Maximum gap near the Fermi level and maximum atomic spin moment for a set of point defects in crystals that contain oxygen

The calculations used SCAN in VASP and cover 13 point defects in crystals that contain oxygen. For each, the table gives the maximum gap near the Fermi level and maximum atomic spin moment. Structural relaxation was carried out earlier with a separate method, r2SCAN.

\begin{tabular}{lrrrr}
\hline
crystal & crystal structure & defect & max. gap near the Fermi level (eV) & max. spin moment of an atom (μB) \\
\hline
MgTiO3 & R-3 & 16.7\% P & 0.9 & 0.37 \\
Ca2PbO4 & Pbam & Ca vacancy, cell of 27 atoms & 1.4 & 0.59 \\
MgMnO2 & C2/m & Fe-doped, cell of 32 atoms & 1.4 & 4.49 \\
Na14Mn2O9 & P-3 & Na vacancy (site 1 of 3), cell of 24 atoms & 0.4 & 4.36 \\
HfSnO4 & P-4m2 & V-doped, cell of 24 atoms & 1.2 & 0.97 \\
MnAl2O4 & spinel & Mn vacancy, cell of 27 atoms & 2.0 & 4.16 \\
MgSiP2O8 & Amm2 & P vacancy (site 1 of 2), cell of 23 atoms & 3.2 & 0.79 \\
LaVO4 & I4\_1/amd & 25\% W & 3.1 & 0.30 \\
ZrGeO4 & I4\_1/a & Ta-doped, cell of 24 atoms & 3.5 & 0.73 \\
La2O3 & P-3m1 & Sr-doped, cell of 30 atoms & 4.3 & 0.09 \\
ScTaO4 & P2/c & Hf-doped, cell of 24 atoms & 4.4 & 0.14 \\
Ta2O5 & C2/c & H interstitial, cell of 29 atoms & 3.4 & 0.38 \\
KNa2AsO4 & I-42m & Sn-doped, cell of 32 atoms & 3.7 & 0.19 \\
\hline
\end{tabular}

The maximum atomic spin moment is largest for Fe-doped MgMnO2 and smallest for Sr-doped La2O3. Crystals with a larger maximum atomic spin moment tend to have a smaller maximum gap near the Fermi level.

The tendency does not hold for the Mn vacancy in MnAl2O4 and MgTiO3 with 16.7% P. Although the Mn vacancy in MnAl2O4 has a larger maximum atomic spin moment, 4.16 μB compared with 0.37 μB, its maximum gap near the Fermi level of 2.0 eV is larger than the 0.9 eV of MgTiO3 with 16.7% P. The same kind of deviation occurs for Ta-doped ZrGeO4 and LaVO4 with 25% W. Ta-doped ZrGeO4 shows the larger maximum atomic spin moment of the two, 0.73 μB compared with 0.30 μB. Its maximum gap near the Fermi level is still larger than that of LaVO4 with 25% W, 3.5 eV compared with 3.1 eV. For the 3 crystals that contain manganese, the mean maximum atomic spin moment is 4.34 μB. The remaining crystals average 0.46 μB.